The table below has 13 crystals of the Cu3Au type in it. The columns are bulk modulus, shear modulus and lattice parameter a. None of it is measured. It all comes from rev-vdW-DF2 runs in CP2K.

| crystal | bulk modulus (GPa) | shear modulus (GPa) | a (Å) |
|---|---|---|---|
| YPd3 | 136.99 | 59.3 | 4.1043 |
| LaSn3 | 52.41 | 23.2 | 4.8761 |
| Al3Rh | 135.74 | 43.0 | 3.8708 |
| LuAl3 | 80.62 | 64.7 | 4.1723 |
| LuGa3 | 69.35 | 38.5 | 4.1861 |
| InIr3 | 258.41 | 88.9 | 3.9736 |
| LuMg3 | 40.41 | 14.3 | 4.6012 |
| GaIr3 | 283.90 | 86.9 | 3.8645 |
| Cu3Pt | 171.63 | 56.2 | 3.7269 |
| LaIn3 | 52.27 | 28.6 | 4.7825 |
| Ag3Au | 114.65 | 32.2 | 4.1151 |
| LuPd3 | 151.79 | 66.2 | 4.0538 |
| LuIn3 | 56.85 | 24.4 | 4.5796 |

Put the bulk modulus next to the lattice parameter a. Mostly, when one goes up, the other goes down. Here's an exception. The bulk modulus of LaSn3, 52.41 GPa, is higher than the 40.41 GPa of LuMg3. Even so, the lattice parameter a of LaSn3 is larger: 4.8761 Å, where LuMg3 has 4.6012 Å. Here's another one. LuPd3 has the higher bulk modulus, 151.79 GPa against 135.74 GPa for Al3Rh. But its lattice parameter a is larger: 4.0538 Å against 3.8708 Å. Now group them. Crystals that contain lutetium: 5 of them, mean bulk modulus 79.80 GPa. All the others: mean bulk modulus 150.75 GPa.